This table shows the change in volume per atom and distance to the site's neighbours of 11 point defects in crystals that contain arsenic. None of the values is measured: all were calculated in MACE with MACE-MPA-0.

| crystal | crystal structure | defect | change in volume (%) | mean distance to neighbours (Å) |
|---|---|---|---|---|
| GaIn2Sb2As | P3m1 | 25% Pb | 3.38 | 3.0812 |
| AlInAs2 | R3m | 12.5% Sn | 2.94 | 2.6967 |
| Al2SbAs | P-4m2 | Mg-doped, cell of 32 atoms | 1.25 | 2.6940 |
| Al4SbAs2P | Pmm2 | Se-doped, cell of 32 atoms | 0.57 | 2.5707 |
| TaNbAsP | Pmm2 | 25% Ti | 0.13 | 2.5476 |
| Ga2AsN | P3m1 | 11.1% C | −0.41 | 2.0552 |
| GaInAsP | P3m1 | 25% Hg | −0.58 | 2.5525 |
| CdAs2 | I4_122 | Ga-doped, cell of 24 atoms | −1.35 | 2.6363 |
| Ga3SbAs2 | Cm | 5.56% Be | −1.66 | 2.3623 |
| AlGaSbAs | Pmm2 | C-doped, cell of 32 atoms | −3.64 | 2.0402 |
| TaAs | WC type | 25% C, +1.5% biaxial strain in the (0001) plane | −5.47 | 2.4395 |

There is a tendency in the table for the change in volume per atom to be larger where the distance to the site's neighbours is larger. We should not read too much into this tendency. For Ga-doped CdAs2 the distance to the site's neighbours is 2.6363 Å and for TaNbAsP with 25% Ti it is 2.5476 Å, so Ga-doped CdAs2 has the larger distance to the site's neighbours. Its change in volume per atom, however, is smaller, at −1.35 % against 0.13 %. The change in volume per atom of GaIn2Sb2As with 25% Pb, 3.38 %, is the largest in the table, while that of TaAs with 25% C, −5.47 %, is the smallest. The mean change in volume per atom is 1.91 % for the 3 crystals that contain indium, and −1.32 % for those that do not.